Calculated Poisson's ratio, Debye temperature and minimum optical phonon frequency of crystals of four elements

The table lists 13 crystals of four elements with their Poisson's ratio, Debye temperature and minimum optical phonon frequency. All values were calculated with PET-OMat-S in UPET.

\begin{tabular}{lrrr}
\hline
crystal & Poisson's ratio & elastic Debye temperature (K) & min. optical phonon at Γ (cm⁻¹) \\
\hline
Pd2PtIrSi4 (Pm) & 0.31 & 365.58 & 63.66 \\
TiTaV2Si4 (Pmm2) & 0.37 & 361.80 & 122.98 \\
NiCu2Ru3Mo2 (C222) & 0.37 & 351.71 & 26.12 \\
ScAl2Ga2N5 (C2/m) & 0.24 & 778.47 & 150.55 \\
Ti2TaRu4Mo (P4/mmm) & 0.39 & 304.48 & 91.63 \\
Nb3Co3Si2Ge (P-6) & 0.30 & 472.76 & 84.87 \\
In4SbAs2P (R3m) & 0.29 & 220.70 & 28.84 \\
MnFeNiPt (Cmmm) & 0.00 & 405.41 & 75.41 \\
Al6Co3AgPt2 (P-3m1) & 0.37 & 313.69 & 54.29 \\
Hf2NbCN2 (P3m1) & 0.26 & 514.88 & 92.89 \\
Hg2SnTe2Se (P-3m1) & 0.39 & 125.47 & -41.44 \\
ZrTi2MoC4 (C2/m) & 0.23 & 776.58 & 142.98 \\
NiCuAu2Sn2 (Immm) & 0.37 & 195.75 & 47.33 \\
\hline
\end{tabular}

As a tendency, the Debye temperature is higher in crystals whose minimum optical phonon frequency is higher. TiTaV2Si4 and Nb3Co3Si2Ge go against this. TiTaV2Si4 has a higher minimum optical phonon frequency (122.98 cm⁻¹ against 84.87 cm⁻¹), yet its Debye temperature is lower (361.80 K against 472.76 K). Ti2TaRu4Mo and Pd2PtIrSi4 also break the trend. Ti2TaRu4Mo has the higher minimum optical phonon frequency (91.63 cm⁻¹ against 63.66 cm⁻¹), but its Debye temperature is lower (304.48 K against 365.58 K). ScAl2Ga2N5 has the highest minimum optical phonon frequency in the table, 150.55 cm⁻¹. Hg2SnTe2Se has the lowest, -41.44 cm⁻¹. The phonon table lists imaginary frequencies as negative numbers. Such a frequency shows that the structure is not stable in this form.